**The bulk modulus and extinction coefficient at 193 nm of crystals that contain arsenic from calculation**

Each row of the table is one of 8 crystals that contain arsenic. The columns give the bulk modulus and extinction coefficient at 193 nm. All entries were obtained with PBEsol in VASP.

```
crystal    structure  bulk modulus (GPa)  extinction coefficient at 193 nm
MgAs2P2       P2_1/c                53.4                              2.66
GaAs        wurtzite                69.8                              2.60
MgAs4         P2_1/c                49.0                              2.42
AlGaSbAs        Pmm2                60.1                              2.39
Mg2HgAs2        P3m1                58.5                              2.22
ScAg2AsS4       P2/m                86.7                              1.85
CaMg2AsN      P4/mmm                80.2                              1.84
CuAsN2         I-42d               168.1                              1.33
```

The bulk modulus and the extinction coefficient at 193 nm tend to move in opposite directions. This holds for most entries. GaAs does not fit this pattern when set beside Mg2HgAs2. Its bulk modulus is higher, 69.8 GPa against 58.5 GPa. Its extinction coefficient at 193 nm is higher, 2.60 against 2.22. The extinction coefficient at 193 nm ranges from 1.33 for CuAsN2 to 2.66 for MgAs2P2.